## Results for single layers: mean nearest-neighbour distance, electron affinity and minimum direct gap

This table gives calculated values of the mean nearest-neighbour distance, electron affinity and minimum direct gap for 6 single layers. The calculations used PBE+D3(BJ) and were carried out in SIESTA.

| crystal | mean nearest-neighbour distance (Å) | electron affinity (eV) | minimum direct gap (eV) |
|---|---|---|---|
| CdSnBr6 | 2.6860 | 5.01 | 1.839 |
| ZnSnBr6 | 2.6386 | 5.00 | 1.826 |
| Al2PBr | 2.4771 | 4.18 | 1.623 |
| HgSnBr6 | 2.6916 | 5.00 | 1.726 |
| MgSnBr6 | 2.6712 | 5.05 | 1.907 |
| ZnBi2Se4 | 2.7957 | 4.66 | 1.263 |

The largest minimum direct gap in the table belongs to MgSnBr6, with 1.907 eV. The smallest minimum direct gap is that of ZnBi2Se4, with 1.263 eV. Crystals with a larger minimum direct gap generally have a larger electron affinity as well, although the relation is not strict. One deviation concerns Al2PBr and ZnBi2Se4. The minimum direct gap is larger for Al2PBr, at 1.623 eV against 1.263 eV, but the electron affinity of Al2PBr, 4.18 eV, is smaller than that of ZnBi2Se4, 4.66 eV.